# Crystals of space group Fmm2 that contain germanium: calculated lattice parameter a and density

The table lists the lattice parameter a and density of 13 crystals of space group Fmm2 that contain germanium, calculated with PBE in CP2K 2026.2. The mean atomic mass follows from the chemical formula alone.

```json
[
  {"crystal": "NiIr3Si2Ge2", "mean atomic mass (u)": 104.60, "a (Å)": 5.93, "density (g/cm³)": 12.26},
  {"crystal": "V5W3Ge", "mean atomic mass (u)": 97.65, "a (Å)": 4.37, "density (g/cm³)": 11.22},
  {"crystal": "CdRh2Ge3", "mean atomic mass (u)": 89.35, "a (Å)": 5.61, "density (g/cm³)": 8.61},
  {"crystal": "Ti2V2Si3Ge", "mean atomic mass (u)": 44.31, "a (Å)": 5.72, "density (g/cm³)": 5.09},
  {"crystal": "Si3Ge", "mean atomic mass (u)": 39.22, "a (Å)": 3.91, "density (g/cm³)": 2.91},
  {"crystal": "W3GePb5", "mean atomic mass (u)": 184.46, "a (Å)": 5.10, "density (g/cm³)": 13.57},
  {"crystal": "Si2GeSn", "mean atomic mass (u)": 61.88, "a (Å)": 4.09, "density (g/cm³)": 3.90},
  {"crystal": "TaNbW6Si6Ge2", "mean atomic mass (u)": 105.67, "a (Å)": 5.49, "density (g/cm³)": 11.41},
  {"crystal": "W3GeSn5", "mean atomic mass (u)": 135.30, "a (Å)": 5.07, "density (g/cm³)": 11.44},
  {"crystal": "InRh2Ge3", "mean atomic mass (u)": 89.75, "a (Å)": 5.56, "density (g/cm³)": 8.59},
  {"crystal": "ZnRh2Ge3", "mean atomic mass (u)": 81.52, "a (Å)": 5.52, "density (g/cm³)": 8.35},
  {"crystal": "W3Si5Ge", "mean atomic mass (u)": 84.95, "a (Å)": 4.59, "density (g/cm³)": 10.13},
  {"crystal": "Ti2V2SiGe3", "mean atomic mass (u)": 55.45, "a (Å)": 5.85, "density (g/cm³)": 6.06}
]
```

The lattice parameter a ranges from 3.91 Å for Si3Ge to 5.93 Å for NiIr3Si2Ge2. Sorting by the density gives no clear order in the lattice parameter a.